Crystals of four elements: transverse speed of sound, elastic constant C33 and maximum atomic spin moment

The table below holds the transverse speed of sound, elastic constant C33 and maximum atomic spin moment for 11 crystals of four elements. All values are computed with r2SCAN in the unnamed plane-wave code.

```
crystal,structure,transverse speed of sound (km/s),C33 (GPa),max. spin moment of an atom (μB)
Gd4BiSbN4,P4/mmm,1.55,42,6.86
CaCoNiSn2,I-4m2,1.96,121,1.42
SrVNiAs2,I-4m2,2.34,85,1.55
SrMnWO6,P312,2.91,120,2.65
CaCoNiGe2,I-4m2,3.04,151,1.08
SrMnTeO6,P312,3.27,126,2.64
Mn2FeP6C6,P-31m,3.29,96,2.14
Mn2FeC6N6,P-31m,3.43,121,4.40
SrMnSeO6,P312,3.55,148,2.59
Al6Co3PtRu2,P4/mmm,3.74,346,0.65
Sr3Ti2RuO9,P-3m1,4.40,328,1.12
```

The elastic constant C33 and the maximum atomic spin moment tend to run against each other: where the elastic constant C33 is higher, the maximum atomic spin moment is mostly smaller. Mn2FeC6N6 has a higher elastic constant C33 than SrVNiAs2 (121 GPa against 85 GPa), yet its maximum atomic spin moment is larger (4.40 μB against 1.55 μB). I split the table into the 3 crystals that contain cobalt and the others. The mean maximum atomic spin moment is 1.05 μB for the first group and 2.99 μB for the second.